The table below lists the minimum direct gap and electron affinity of 13 films with (10-10) faces, all calculated with HSE06 in the unnamed plane-wave code. The structures used here were not relaxed with the same method: they had been relaxed with PBEsol beforehand.

| crystal | crystal structure | film | minimum direct gap (eV) | electron affinity (eV) |
|---|---|---|---|---|
| Sr3P2(10-10) | P-3m1 | 8.8 Å | 0.3 | 3.35 |
| Sc2InN3(10-10) | P-3m1 | 14.0 Å | 0.9 | 3.18 |
| CdO(10-10) | wurtzite | 15.7 Å | 1.2 | 5.20 |
| In6PN5(10-10) | P31m | 10.9 Å | 1.2 | 4.26 |
| ScInN2(10-10) | R-3m | 3.8 Å | 1.2 | 3.58 |
| Al4SbAs3(10-10) | – | 14 Å, Sb at the surface | 1.4 | 3.61 |
| Al2Ga3InSb6(10-10) | P31m | 6.6 Å | 1.4 | 4.34 |
| Al4As3N(10-10) | – | 14 Å, N at the surface | 1.6 | 3.51 |
| ScGaN2(10-10) | R-3m | 5.4 Å | 1.8 | 2.15 |
| AlAs(10-10) | – | 14 Å, As at the surface | 2.3 | 3.70 |
| Al4As3P(10-10) | – | 14 Å, P at the surface | 2.4 | 3.72 |
| SiC(10-10) | wurtzite | 13.3 Å, H-capped | 4.0 | 1.99 |
| ZnSnF6(10-10) | R-3 | 6.0 Å | 4.7 | 5.56 |

In this table the minimum direct gap and the electron affinity show no clear relation to each other. No crystal in the table exceeds ZnSnF6(10-10) in minimum direct gap (4.7 eV), and none falls below Sr3P2(10-10) (0.3 eV).